**Effective electron mass, effective hole mass and minimum direct gap of crystals that contain sulfur**

Values of effective electron mass, effective hole mass and minimum direct gap for 9 crystals that contain sulfur are given below. They were calculated with CP2K at the PBEsol level. Before these calculations, all structures had been relaxed with r2SCAN. Unlike the other columns, the mean atomic mass follows directly from the formula.

```
crystal                electron mass (mₑ)  hole mass (mₑ)  mean atomic mass (u)  minimum direct gap (eV)
ZnCd3SeS3 (Pm)                        0.1            0.28                  72.2                    0.971
Mg3HgS4 (P3m1)                        0.2            0.45                  50.2                    1.204
NaCuH2S2 (Pm)                         0.3            0.57                  25.4                    1.432
AlAgSeS (I2_12_12_1)                  0.2            0.98                  61.5                    1.488
Zn2CdS3 (Cmc2_1)                      0.1            0.37                  56.6                    1.560
Rb2TiCu2S4 (P4_2/mcm)                 0.8            0.85                  52.7                    1.844
YScB2S6 (R-3)                         0.9            0.60                  34.8                    1.903
LuScB2S6 (R-3)                        1.0            0.57                  43.4                    1.917
LaScB2S6 (R-3)                        0.9            0.65                  39.8                    1.933
```

A larger effective electron mass tends to go with a larger minimum direct gap. This is a tendency, not a strict rule. The tendency does not hold for Mg3HgS4 and Zn2CdS3. Here Mg3HgS4 has the larger effective electron mass, 0.2 mₑ against 0.1 mₑ, but a smaller minimum direct gap, 1.204 eV against 1.560 eV. The minimum direct gap ranges from 0.971 eV for ZnCd3SeS3 to 1.933 eV for LaScB2S6.